**The electron affinity and band gap of films with (11-20) faces**

Listed below are the electron affinity and band gap of 12 films with (11-20) faces, each of them calculated at the LDA level with SIESTA. The geometries were not relaxed anew here, but taken from an earlier relaxation with PBE.

```
crystal	crystal structure	film	electron affinity (eV)	band gap (eV)
Al2InN3(11-20)	P3m1	8.1 Å	4.300	1.07
Al3SbAs2(11-20)	P3m1	8.3 Å	4.229	0.93
Zn2Hg3Te3Se2(11-20)	R3m	6.7 Å	4.170	1.23
Zn3Se2S(11-20)	P3m1	6.0 Å	3.899	2.22
Si3Sn(11-20)	R3m	12.2 Å, H-capped	3.788	0.83
Al3GaSb3As(11-20)	R3m	4.3 Å	3.721	1.52
Al4C3(11-20)	R-3m	6.7 Å	3.475	1.43
Sc3AlN4(11-20)	R-3m	7.8 Å	3.217	0.15
SrTiNi2Sb2(11-20)	R3m	4.3 Å	3.150	0.38
NaS(11-20)	P6_3/mmc	11.3 Å	2.992	1.07
K4BeAsP(11-20)	R3m	8.5 Å	2.254	0.19
ScAlN2(11-20)	P3m1	10.0 Å	2.071	2.33
```

The largest band gap in the table is found for ScAlN2(11-20), namely 2.33 eV, and the smallest for Sc3AlN4(11-20), namely 0.15 eV. The electron affinity offers little guidance as to the band gap here, since the two show no clear connection across the table.